**The bulk modulus, formation energy and elastic constant C13 of some crystals that contain silicon**

This table covers 9 crystals that contain silicon. For each one it gives the bulk modulus, formation energy and elastic constant C13. We calculated these with PET-OMat-S, using UPET.

| crystal | bulk modulus (GPa) | formation energy (eV/atom) | C13 (GPa) |
|---|---|---|---|
| ZnSiSb2 (R3m) | 45 | 0.101 | 25 |
| MgAg2SiTe4 (I-4) | 39 | -0.287 | 33 |
| Si2Ge3Sn (I-4m2) | 60 | 0.070 | 41 |
| LiZrSiP (P4/nmm) | 94 | -0.866 | 49 |
| Mn4SiGe3 (R3) | 111 | -0.207 | 50 |
| Si14GePb (P-4m2) | 78 | 0.092 | 52 |
| Si4GeC3 (P-4m2) | 152 | 0.063 | 121 |
| Nb2SiC (R-3m) | 179 | -0.413 | 164 |
| TiPt6Si2 (P-6) | 202 | -0.648 | 178 |

Of all the crystals, TiPt6Si2 has the highest bulk modulus (202 GPa). MgAg2SiTe4 has the lowest bulk modulus (39 GPa). Crystals with a higher bulk modulus mostly have a higher elastic constant C13 as well. This is a trend, not a strict rule. ZnSiSb2 and MgAg2SiTe4 go against this trend. The bulk modulus of ZnSiSb2 is higher (45 GPa against 39 GPa). But its elastic constant C13 is lower (25 GPa against 33 GPa).